### Crystals that contain strontium: minimum direct gaps

Calculations with PBE+U, carried out in VASP, yielded the minimum direct gaps of the 14 crystals that contain strontium shown in the table. Before the present calculations, all structures had been relaxed using PBE. Unlike the other columns, the mean atomic mass is derived directly from the formula rather than calculated.

| crystal | structure | minimum direct gap (eV) | mean atomic mass (u) |
|---|---|---|---|
| Ba2SrHf3O9 | P4/mmm | 3.9 | 69 |
| SrHfO3 | cubic perovskite | 4.1 | 63 |
| Ba2SrSn3O9 | P4/mmm | 1.2 | 57 |
| SrHfTiSnO6 | F-43m | 2.9 | 53 |
| SrSnO3 | cubic perovskite | 1.9 | 51 |
| Sr2HfTiO6 | P4/mmm | 2.5 | 50 |
| SrAl2PbO6 | Imm2 | 0.2 | 44 |
| SrZrTiSnO6 | F-43m | 2.8 | 44 |
| Ba2SrTi3O9 | P4mm | 2.8 | 43 |
| SrHfAl2O6 | Imm2 | 4.0 | 42 |
| SrTiO3 | cubic perovskite | 2.8 | 37 |
| SrAl2SnO6 | Imm2 | 1.3 | 36 |
| SrZrAl2O6 | Imm2 | 3.5 | 33 |
| SrTiAl2O6 | Imm2 | 2.7 | 29 |

The minimum direct gap shows no clear dependence on the mean atomic mass among these crystals. A steady rise of the minimum direct gap is found along the series SrTiAl2O6 2.7 eV, SrZrAl2O6 3.5 eV, SrHfAl2O6 4.0 eV, where only one element changes down a group. Values of minimum direct gap extend from 0.2 eV, calculated for SrAl2PbO6, up to 4.1 eV, calculated for SrHfO3. A mean minimum direct gap of 3.5 eV is found for the 5 crystals that contain hafnium. The others average 2.1 eV.

The ability to make all of these crystals is not demonstrated by such calculations, and some of them are known only on paper.